Listed below are 12 crystals that contain tellurium together with their minimum optical phonon frequency, elastic constant C13 and minimum direct gap, as obtained from calculations with PBEsol in VASP.

```
crystal	structure	min. optical phonon at Γ (cm⁻¹)	C13 (GPa)	minimum direct gap (eV)
SnPb4Te3S2	R-3m	-33	39.7	0.2
Zn3Te2S	P3m1	34	33.6	0.4
Cd4Te3Se	P-4m2	35	38.1	0.5
AlAgTe2	P-4m2	39	43.1	0.6
ZnCd3Te4	P-4m2	35	37.1	0.7
Zn2CdTe3	P3m1	30	29.7	0.8
B2Te5	I4/m	85	10.2	0.9
NaSbTeSe	R3m	83	22.0	1.2
RbBiTe2	R-3m	55	19.1	1.2
Mg2AlAgTe4	I-42m	37	36.3	1.7
SrCa2Te3	P-3m1	69	27.4	2.4
Mg6WTeO12	R-3	110	89.6	3.5
```

Of all crystals listed, Mg6WTeO12 shows the highest minimum optical phonon frequency (110 cm⁻¹). At the other end of the range stands SnPb4Te3S2, with -33 cm⁻¹. The minimum optical phonon frequency and the minimum direct gap show a broad tendency to go together. Crystals with a higher minimum optical phonon frequency mostly also have a larger minimum direct gap. Against this tendency, B2Te5 has a higher minimum optical phonon frequency than Mg2AlAgTe4 (85 cm⁻¹ and 37 cm⁻¹) but a smaller minimum direct gap (0.9 eV and 1.7 eV). The comparison between Cd4Te3Se and Zn2CdTe3 yields an additional exception, since Cd4Te3Se combines the higher minimum optical phonon frequency (35 cm⁻¹ versus 30 cm⁻¹) with a minimum direct gap that is smaller than that of Zn2CdTe3 (0.5 eV versus 0.8 eV). It should be understood that the negative values in the phonon table stand for imaginary frequencies, and that these indicate an instability of the structure in this form.